This table holds calculated minimum direct gaps for 7 crystals that contain oxygen. The method is HISS, and the program is the unnamed code. All crystal structures had first been relaxed with r2SCAN. The mean atomic mass is not a calculated result. It follows from the formula.

```
crystal    structure  mean atomic mass (u)  minimum direct gap (eV)
SiO2        P4_12_12                 20.03                      8.6
MgZrTiO5      Cmc2_1                 30.42                      5.9
AlInO3           R32                 37.96                      5.7
Sr2TiO4       I4/mmm                 41.01                      4.4
ScInO3           R32                 41.55                      5.7
LuAl2BiO6     P4/mmm                 53.39                      5.2
BiVO4         I4_1/a                 53.99                      3.9
```

By and large, the crystals with the higher mean atomic mass are those with the smaller minimum direct gap. Against this tendency, the mean atomic mass of ScInO3 exceeds that of Sr2TiO4 (41.55 u against 41.01 u), while its minimum direct gap is larger: 5.7 eV against 4.4 eV. The minimum direct gap is largest for SiO2, at 8.6 eV, and smallest for BiVO4, at 3.9 eV.